### Films with (100) faces that contain oxygen: mean nearest-neighbour distance and surface energy

Below are 10 films with (100) faces that contain oxygen. For each one, the table gives mean nearest-neighbour distance and surface energy. The values come from SevenNet-0 calculations in SevenNet.

```
crystal            crystal structure    film  mean nearest-neighbour distance (Å)  surface energy (J/m²)
Zn2GaNO2(100)                 Cmc2_1   9.6 Å                                1.936                   0.67
Al2O3(100)                      C2/m  17.4 Å                                1.800                   0.59
HfO2(100)                   P4_2/nmc  10.7 Å                                2.039                   0.98
Zr2SiSnO8(100)                 I-4m2  10.2 Å                                1.860                   0.54
SrHfO3(100)                     Pnma  11.6 Å                                2.120                   1.19
Sr2ZnCu2S2O2(100)             I4/mmm   7.9 Å                                2.252                   0.61
ZrO2(100)                     Pca2_1   8.0 Å                                2.035                   1.00
TiGeO4(100)                     Cmmm   9.6 Å                                1.878                   0.60
SnO2(100)                     rutile   9.5 Å                                2.059                   1.03
Sr2HfTiO6(100)                  I4/m  11.2 Å                                2.061                   1.01
```

The surface energy ranges from 0.54 J/m² for Zr2SiSnO8(100) to 1.19 J/m² for SrHfO3(100). Crystals with a higher surface energy mostly have a larger mean nearest-neighbour distance as well. ZrO2(100) and Sr2ZnCu2S2O2(100) are one exception. The surface energy of ZrO2(100) is higher (1.00 J/m² against 0.61 J/m²). But its mean nearest-neighbour distance is smaller (2.035 Å against 2.252 Å).